Calculated maximum atomic spin moment and mean nearest-neighbour distance of films with (101) faces

The following table gathers 12 films with (101) faces. For each of them, the maximum atomic spin moment and mean nearest-neighbour distance were obtained by calculation with PBEsol in the unnamed plane-wave code.

\begin{tabular}{lrrrr}
\hline
crystal & crystal structure & film & max. spin moment of an atom (μB) & mean nearest-neighbour distance (Å) \\
\hline
V13Cr3Pt2(101) & – & 11 Å, Cr at the surface & 1.5 & 2.43 \\
Al5Co4Ru(101) & – & 11 Å, Al at the surface & 1.5 & 2.43 \\
BaMn2P2(101) & I4/mmm & 7.2 Å & 2.6 & 2.42 \\
Al9Co8Ru2Ge(101) & – & 11 Å, Ge at the surface & 1.4 & 2.43 \\
Al4GaCo5(101) & P4/mmm & 11.1 Å & 1.4 & 2.41 \\
Ti2Co(101) & I4/mmm & 11.3 Å & 0.0 & 2.45 \\
Ba3Mn6As2P4(101) & – & 11 Å, As at the surface & 2.7 & 2.44 \\
RbFe2Bi2(101) & I4/mmm & 7.0 Å & 2.5 & 2.71 \\
GdNbO4(101) & I4\_1/a & 14.2 Å & 6.9 & 1.95 \\
TlNi2SO(101) & – & 7 Å, O at the surface & 0.3 & 2.12 \\
VO2(101) & rutile & 7.2 Å & 1.3 & 1.76 \\
NbMnIr2(101) & – & 9 Å, Mn at the surface & 3.6 & 2.64 \\
\hline
\end{tabular}

The maximum atomic spin moment spans a range from 0.0 μB for Ti2Co(101) up to 6.9 μB for GdNbO4(101). For the crystals at hand, the maximum atomic spin moment does not follow the mean nearest-neighbour distance in any recognisable way. Averaged over the 4 crystals that contain cobalt, the maximum atomic spin moment comes to 1.1 μB, compared with 2.7 μB for the rest.